Comparing band gaps across crystals of space group P4mm

The band gaps shown below were not measured but calculated, with PBEsol in GPAW, for 8 crystals of space group P4mm. For these calculations we started from crystal structures that had been relaxed with rev-vdW-DF2. We should keep in mind that the mean atomic mass is fixed by the formula and is therefore not a calculated result.

| crystal | mean atomic mass (u) | band gap (eV) |
|---|---|---|
| Au2Rh2TeC | 123 | 0.000 |
| SnPbO2 | 89 | 0.622 |
| CdSnS2 | 74 | 0.000 |
| RuBiO3 | 72 | 0.000 |
| PbZrO3 | 69 | 2.109 |
| PbTiO3 | 61 | 1.692 |
| Zn3CdS4 | 55 | 0.000 |
| Mg3CdS4 | 39 | 0.521 |

Averaged over the 3 crystals that contain lead, the band gap is 1.474 eV. For all the other crystals, the average is 0.104 eV. Knowing the band gap of a crystal in this table does not tell us much about its mean atomic mass, since the two show no clear relation here.